Debye temperature and Young's modulus across crystals that contain aluminium

We run LDA calculations in VASP 6.6.1 on 17 crystals that contain aluminium and collect their Debye temperature and Young's modulus in the table below. We cannot tell from calculations of this kind whether each crystal here can actually be made, and some are known only on paper.

```
crystal        structure  elastic Debye temperature (K)  Young's modulus (GPa)
AlTlSe2           I4/mcm                         194.19                     49
AlGaIn2Sb4         P-4m2                         230.07                     66
AlGaIn2SbAs3          Pm                         268.77                     79
Al2SbAs             P3m1                         319.51                     84
Al3As2P             Imm2                         425.60                    109
Al5Ni2Cu2Pt         P3m1                         435.55                    177
Sc3AlSi            Pm-3m                         460.06                    106
AlRu               P2_13                         466.65                    231
Al3Ni4Ge           Im-3m                         467.77                    187
Al3AsP2            I-4m2                         474.68                    114
TiAlNi2          Heusler                         485.92                    196
Al4AsP3             Amm2                         489.31                    116
InAlN2            Pmn2_1                         550.43                    216
Al3Co         Cu3Au type                         557.82                    180
AlInO3               R32                         605.09                    250
YAlGa2N4            P2/m                         636.49                    277
Al3PN2              Imm2                         737.32                    208
```

The Young's modulus runs from 49 GPa for AlTlSe2 up to 277 GPa for YAlGa2N4. The table shows a clear tendency. Crystals whose Young's modulus is higher mostly have a Debye temperature that is higher too. Take AlRu and Al3Co. The Young's modulus of AlRu is higher, 231 GPa against 180 GPa, but its Debye temperature, 466.65 K, is lower than that of Al3Co, 557.82 K.